**Results for crystals of space group P-4m2: band gaps**

For 10 crystals of space group P-4m2, we calculated the band gaps with LDA, using SIESTA. The results are collected in the table. Note the two steps: the structures were relaxed with r2SCAN, and the properties were calculated afterwards with a different method. The mean atomic mass follows from the formula of each crystal, so it is not a calculated result.

```
crystal        band gap (eV)  mean atomic mass (u)
Ti2Al2NiCu2Pt           0.00                 66.32
Ti2Al2Cu2PtRh           0.00                 71.85
ScIn5N6                 0.21                 58.59
AlGa2InAs4              0.34                 72.62
ZrGeO4                  0.96                 37.98
HfGeO4                  1.06                 52.52
AlGa2InP4               1.27                 50.64
Al7GaAs8                1.42                 53.62
ScGa5N6                 1.83                 39.80
HfTiO4                  2.33                 48.39
```

As a tendency, a crystal with a larger band gap has a lower mean atomic mass. One exception is Al7GaAs8, whose band gap of 1.42 eV is larger than the 0.96 eV of ZrGeO4, whilst its mean atomic mass, 53.62 u, is higher than 37.98 u. The 3 crystals that contain oxygen have a mean band gap of 1.45 eV, the others one of 0.72 eV.